The following table gives calculated maximum zone-centre phonon frequency without LO shift, volume per atom, minimum optical phonon frequency and Fermi velocity for 6 crystals that contain titanium. The calculations used PBEsol and were carried out with VASP.

```json
[
  {"crystal": "TiRu", "structure": "P4/nmm", "max. phonon at Γ, no LO shift (cm⁻¹)": 309.85, "volume per atom (Å³)": 14.5, "min. optical phonon at Γ (cm⁻¹)": 95.5, "mean Fermi velocity (×10⁵ m/s)": 3.28},
  {"crystal": "TiAl3", "structure": "Cmmm", "max. phonon at Γ, no LO shift (cm⁻¹)": 364.22, "volume per atom (Å³)": 15.9, "min. optical phonon at Γ (cm⁻¹)": 103.0, "mean Fermi velocity (×10⁵ m/s)": 4.45},
  {"crystal": "Ti2CdSi", "structure": "Pmmm", "max. phonon at Γ, no LO shift (cm⁻¹)": 313.87, "volume per atom (Å³)": 16.0, "min. optical phonon at Γ (cm⁻¹)": 116.6, "mean Fermi velocity (×10⁵ m/s)": 2.41},
  {"crystal": "TiCu", "structure": "WC type", "max. phonon at Γ, no LO shift (cm⁻¹)": 250.59, "volume per atom (Å³)": 13.8, "min. optical phonon at Γ (cm⁻¹)": 120.2, "mean Fermi velocity (×10⁵ m/s)": 2.93},
  {"crystal": "Ti2CoCu", "structure": "P4mm", "max. phonon at Γ, no LO shift (cm⁻¹)": 286.66, "volume per atom (Å³)": 13.3, "min. optical phonon at Γ (cm⁻¹)": 169.4, "mean Fermi velocity (×10⁵ m/s)": 2.04},
  {"crystal": "TiNbC2", "structure": "P-6m2", "max. phonon at Γ, no LO shift (cm⁻¹)": 661.52, "volume per atom (Å³)": 12.4, "min. optical phonon at Γ (cm⁻¹)": 284.8, "mean Fermi velocity (×10⁵ m/s)": 5.88}
]
```

The volume per atom ranges from 12.4 Å³ for TiNbC2 to 16.0 Å³ for Ti2CdSi. A higher minimum optical phonon frequency goes, for most of the crystals, with a smaller volume per atom. The tendency does not hold for Ti2CdSi and TiRu. Although the minimum optical phonon frequency of Ti2CdSi is higher (116.6 cm⁻¹ compared with 95.5 cm⁻¹), its volume per atom, 16.0 Å³, is larger than that of TiRu, 14.5 Å³.